# Crystals of three elements: transverse speed of sound and mean nearest-neighbour distance

What follows is a table of 11 crystals of three elements. The transverse speed of sound and mean nearest-neighbour distance given for each were calculated in SevenNet with SevenNet-l3i5.

| crystal | structure | transverse speed of sound (km/s) | mean nearest-neighbour distance (Å) |
|---|---|---|---|
| Hg4SeS3 | C2/m | 1.278 | 2.77 |
| PbGeO3 | R3c | 2.552 | 2.08 |
| CdPb2Te3 | P-3m1 | 1.406 | 3.18 |
| Pb7Se2S5 | C2/m | 1.773 | 3.01 |
| Y3TiO6 | R3 | 2.975 | 2.15 |
| CdHg4Te5 | I-4m2 | 1.310 | 2.88 |
| CoNi2Pt12 | I4/m | 1.929 | 2.73 |
| TiNiSi4 | R-3m | 2.946 | 2.40 |
| CoNiB2 | P2_1/m | 3.466 | 1.96 |
| Sc2AlN3 | P-3m1 | 4.980 | 2.16 |
| Ca3ZnF8 | Cmmm | 2.933 | 2.16 |

As a broad tendency, the crystals with the higher transverse speed of sound are those with the smaller mean nearest-neighbour distance, but the tendency admits exceptions. Sc2AlN3 is an exception: its transverse speed of sound is higher than that of PbGeO3 (4.980 km/s against 2.552 km/s), yet its mean nearest-neighbour distance is larger, 2.16 Å against 2.08 Å.